For 15 point defects in crystals that contain oxygen, the table lists outward shift of the neighbours and maximum shift of a host atom as calculated at the PET-OMat-S+D3(BJ) level in UPET 0.3.1.

```json
[
  {"crystal": "Li2TaNbO6", "crystal structure": "R3", "defect": "Ta vacancy, cell of 39 atoms", "mean outward shift of neighbours (Å)": 0.28, "max. shift of a host atom (Å)": 0.456},
  {"crystal": "BaTiO3", "crystal structure": "R3m", "defect": "Ti vacancy, −1.6% biaxial strain in the (0001) plane, cell of 34 atoms", "mean outward shift of neighbours (Å)": 0.25, "max. shift of a host atom (Å)": 0.272},
  {"crystal": "GaInO3", "crystal structure": "R-3", "defect": "Ga vacancy, cell of 39 atoms", "mean outward shift of neighbours (Å)": 0.21, "max. shift of a host atom (Å)": 0.268},
  {"crystal": "MgZnCdO3", "crystal structure": "P3m1", "defect": "Cd vacancy (site 1 of 2), cell of 35 atoms", "mean outward shift of neighbours (Å)": 0.10, "max. shift of a host atom (Å)": 0.247},
  {"crystal": "RbLaO2", "crystal structure": "R-3m", "defect": "Rb vacancy, cell of 27 atoms", "mean outward shift of neighbours (Å)": 0.09, "max. shift of a host atom (Å)": 0.101},
  {"crystal": "MgZn4Cd3O8", "crystal structure": "P3m1", "defect": "Cd vacancy, cell of 31 atoms", "mean outward shift of neighbours (Å)": 0.05, "max. shift of a host atom (Å)": 0.129},
  {"crystal": "NaAlO2", "crystal structure": "R-3m", "defect": "Na vacancy, cell of 51 atoms", "mean outward shift of neighbours (Å)": 0.04, "max. shift of a host atom (Å)": 0.131},
  {"crystal": "GaInCu2O4", "crystal structure": "P-3m1", "defect": "Ga-on-Cu antisite, cell of 32 atoms", "mean outward shift of neighbours (Å)": 0.02, "max. shift of a host atom (Å)": 0.086},
  {"crystal": "MgZn5O6", "crystal structure": "P3m1", "defect": "Mg-on-Zn antisite (site 1 of 5), cell of 36 atoms", "mean outward shift of neighbours (Å)": -0.02, "max. shift of a host atom (Å)": 0.045},
  {"crystal": "MnIn2O4", "crystal structure": "spinel", "defect": "Mn-on-In antisite, cell of 28 atoms", "mean outward shift of neighbours (Å)": -0.10, "max. shift of a host atom (Å)": 0.201},
  {"crystal": "CdSnO3", "crystal structure": "R32", "defect": "Sn-on-Cd antisite, cell of 30 atoms", "mean outward shift of neighbours (Å)": -0.13, "max. shift of a host atom (Å)": 0.230},
  {"crystal": "ZnCdSnO4", "crystal structure": "Pmma", "defect": "O vacancy (3-fold site), cell of 27 atoms", "mean outward shift of neighbours (Å)": -0.13, "max. shift of a host atom (Å)": 0.238},
  {"crystal": "HfTiO4", "crystal structure": "Pmma", "defect": "Hf vacancy, cell of 23 atoms", "mean outward shift of neighbours (Å)": -0.15, "max. shift of a host atom (Å)": 1.457},
  {"crystal": "Rb3NbO8", "crystal structure": "I-42m", "defect": "O vacancy (5-fold site), cell of 23 atoms", "mean outward shift of neighbours (Å)": -0.76, "max. shift of a host atom (Å)": 0.764},
  {"crystal": "AgCNO", "crystal structure": "Cmcm", "defect": "C vacancy, cell of 31 atoms", "mean outward shift of neighbours (Å)": -1.52, "max. shift of a host atom (Å)": 1.546}
]
```

Sorting by outward shift of the neighbours does not bring the maximum shift of a host atom into any clear order. The outward shift of the neighbours ranges from −1.52 Å for the C vacancy in AgCNO to 0.28 Å for the Ta vacancy in Li2TaNbO6.